**Calculated outward shift of the neighbours, maximum shift of a host atom and density of states near the Fermi level of point defects in crystals that contain titanium**

The table lists outward shift of the neighbours, maximum shift of a host atom and density of states near the Fermi level for 11 point defects in crystals that contain titanium, calculated with r2SCAN in the unnamed code.

```
crystal        crystal structure                                                      defect  mean outward shift of neighbours (Å)  max. shift of a host atom (Å)  DOS within 0.4 eV of the Fermi level (states/eV per atom)
HfTi5W2C8                   C2/m                                 W vacancy, cell of 31 atoms                                 0.045                            0.1                                                       0.22
ZrTi2C3                    P-3m1                  C vacancy (next to 6 Ti), cell of 23 atoms                                 0.087                            0.1                                                       0.23
ZrTiSi4                     Amm2                                Ti vacancy, cell of 29 atoms                                -0.089                            0.1                                                       0.24
TiAl6Mo                     C2/m  Al vacancy (next to 8 Al, 2 Mo and 2 Ti), cell of 23 atoms                                -0.019                            0.1                                                       0.36
ZrHf2TiN4                   C2/m                         Ti-on-Zr antisite, cell of 32 atoms                                -0.042                            0.0                                                       0.38
ZrHf2Ti2N5                  C2/m   N vacancy (next to 2 Hf, 2 Ti and 2 Zr), cell of 29 atoms                                 0.033                            0.1                                                       0.40
ZrTi2N3                   I4/mmm         N vacancy (next to 5 Ti and 1 Zr), cell of 29 atoms                                 0.096                            0.1                                                       0.43
TiGa3                 Cu3Au type                         Ga-on-Ti antisite, cell of 32 atoms                                -0.009                            0.0                                                       0.45
Ti3VSi2C2                   P3m1                  C vacancy (next to 6 Ti), cell of 31 atoms                                 0.052                            0.1                                                       0.53
Ti2Al2Cu2PtIr              P-4m2                                Pt vacancy, cell of 31 atoms                                -0.070                            0.1                                                       0.56
Ti6SiGe2                   P-62m                                Ge vacancy, cell of 53 atoms                                -0.034                            0.2                                                       0.71
```

Between density of states near the Fermi level and maximum shift of a host atom there is no evident correlation here. The 5 crystals that contain zirconium have a mean density of states near the Fermi level of 0.34 states/eV per atom, the remaining ones a mean of 0.47 states/eV per atom. Of all entries, the Ge vacancy in Ti6SiGe2 has the highest density of states near the Fermi level, 0.71 states/eV per atom, and the W vacancy in HfTi5W2C8 the lowest density of states near the Fermi level, 0.22 states/eV per atom.